Lattice parameter c and density of states near the Fermi level of crystals of space group I422

The table lists the lattice parameter c and density of states near the Fermi level of 13 crystals of space group I422. All values were calculated with PBE in VASP 6.6.1.

```
crystal   c (Å)  DOS within 0.2 eV of the Fermi level (states/eV per atom)
Zr4CoAg    5.31                                                       1.30
Zr4CoCu    5.23                                                       1.17
Hf4ZnSi    5.26                                                       1.03
YAl3Te4    6.83                                                       0.55
NiHgPb4    5.56                                                       0.50
YIn3Te4    7.65                                                       0.44
In4CuPd    5.46                                                       0.42
HgPtPb4    5.69                                                       0.41
Al4CuRh    5.05                                                       0.40
Al4NiPt    5.05                                                       0.40
MnAl4Cu    5.25                                                       0.37
LuGa3Te4   7.07                                                       0.35
YGa3Te4    7.05                                                       0.34
```

The highest density of states near the Fermi level in the table is that of Zr4CoAg, 1.30 states/eV per atom. The lowest is that of YGa3Te4, 0.34 states/eV per atom. The density of states near the Fermi level and the lattice parameter c show no clear relation in this table. Down the group, the density of states near the Fermi level does not change in one direction: YAl3Te4 0.55 states/eV per atom, YGa3Te4 0.34 states/eV per atom, YIn3Te4 0.44 states/eV per atom.